Using GFN1-xTB in tblite, we computed the longitudinal speed of sound, bulk modulus and Debye temperature of 15 crystals that contain silicon. The table summarizes what came out.

```
crystal,structure,longitudinal speed of sound (km/s),bulk modulus (GPa),elastic Debye temperature (K)
Si5SnC6,Cm,9.51,197,814
Co3RhSi4,R3,6.30,178,454
Si7Sn,P-43m,6.95,85,435
Co3IrSi4,R3,5.63,172,405
SiGe,P-3m1,5.95,78,376
Si6Ge5Sn,P31m,5.74,77,357
Si3Sn,P3m1,5.71,74,340
Si5GeSn2,Amm2,5.59,79,325
Si5Sn3,P-4m2,5.21,72,299
Si7GeSn4,Cm,5.18,72,298
Si5Sn3,P-43m,5.15,73,286
Si4Ge7Sn3,R3m,4.75,66,282
SiSn,C2/m,4.68,66,261
SiGe6Pb,Amm2,4.18,58,249
Si3GeSn4,Cm,4.28,61,228
```

Of the crystals listed, Si5SnC6 has the highest bulk modulus (197 GPa) and SiGe6Pb has the lowest bulk modulus (58 GPa). The table shows a positive tendency between bulk modulus and Debye temperature. A higher bulk modulus mostly comes with a higher Debye temperature. Si5GeSn2 and Si6Ge5Sn go against this tendency. The bulk modulus of Si5GeSn2 (79 GPa) is higher than that of Si6Ge5Sn (77 GPa), yet its Debye temperature (325 K) is lower than the Debye temperature of Si6Ge5Sn (357 K). The 7 crystals that contain germanium have a mean bulk modulus of 70 GPa. The others average 115 GPa.